## The band gap and effective electron mass of crystals that contain oxygen

For 6 crystals that contain oxygen, the band gap and effective electron mass were calculated with PBEsol+D3, using SIESTA, and are collected in the table below. The geometry of each crystal was taken from a previous relaxation with HSE06. The mean atomic mass is not a result of the calculations. It follows directly from the chemical formula.

```
crystal           band gap (eV)  electron mass (mₑ)  mean atomic mass (u)
SiO2 (P4_12_12)            5.79               0.599                  20.0
Ca2GeO4 (I4/mmm)           3.12               0.414                  31.0
BaSr3O8 (Immm)             2.49               0.585                  44.0
InGaZnO4 (R3m)             1.31               0.188                  44.8
Ba3SrO8 (Immm)             2.16               0.577                  52.3
CdSnO3 (R3c)               0.72               0.144                  55.8
```

No crystal in the table has a band gap above that of SiO2, which is 5.79 eV, and none has one below that of CdSnO3, which is 0.72 eV. Crystals with a larger band gap tend to have a lower mean atomic mass, though not without exception. An exception can be seen in Ba3SrO8 and InGaZnO4. With a band gap of 2.16 eV against 1.31 eV, Ba3SrO8 has the larger band gap, and still its mean atomic mass is higher: 52.3 u against 44.8 u for InGaZnO4.